## Density of states near the Fermi level and work function for a set of films with (010) faces

The table lists the density of states near the Fermi level and work function of 21 films with (010) faces, calculated with PBEsol in GPAW.

```
crystal          crystal structure                     film  DOS within 0.2 eV of the Fermi level (states/eV per atom)  work function (eV)
HfTi3N2(010)                  Amm2                   10.4 Å                                                        0.7               3.638
Hf4ZnSn(010)                  C2/m                    7.3 Å                                                        0.9               3.761
TiTaSi2(010)                     –   8 Å, Ta at the surface                                                        0.7               3.988
TaWSi(010)                       –   9 Å, Ta at the surface                                                        0.9               4.109
Hf3Ti2C5(010)                 Immm                    9.0 Å                                                        0.2               4.237
TiNbO4(010)                   Cmmm                   13.5 Å                                                        0.6               4.373
TiTaAl4(010)                  Amm2                    7.8 Å                                                        0.5               4.399
Ti5Al2Ge8(010)                   –  11 Å, Al at the surface                                                        0.7               4.468
Ni2SiGe(010)                Pmc2_1                   16.9 Å                                                        0.4               4.473
NiCu5(010)                    C2/m                    7.5 Å                                                        0.5               4.485
CoNi2PtSi4(010)                  –  12 Å, Pt at the surface                                                        0.4               4.692
Ti2TaMo3(010)                 Cmmm                    9.2 Å                                                        1.1               4.694
Al3Ni2Cu(010)                 Cmmm                   18.4 Å                                                        0.3               4.704
TiIrSi(010)                   Pnma                    7.7 Å                                                        0.8               4.729
NbW2Mo(010)                      –   9 Å, Nb at the surface                                                        0.7               4.739
WMo(010)                         –   9 Å, Mo at the surface                                                        0.8               4.794
Al3Cu2Ir(010)                 Cmmm                   12.5 Å                                                        0.3               4.828
Co2NF(010)                    C2/m                    5.7 Å                                                        0.8               4.915
Ni2Pd(010)                    Immm                    5.3 Å                                                        1.6               4.944
PdPtSi2(010)                P2_1/m                    3.6 Å                                                        0.6               4.964
PdPtSi(010)                   C2/m                    7.9 Å                                                        0.5               5.063
```

Here the work function says little about the density of states near the Fermi level.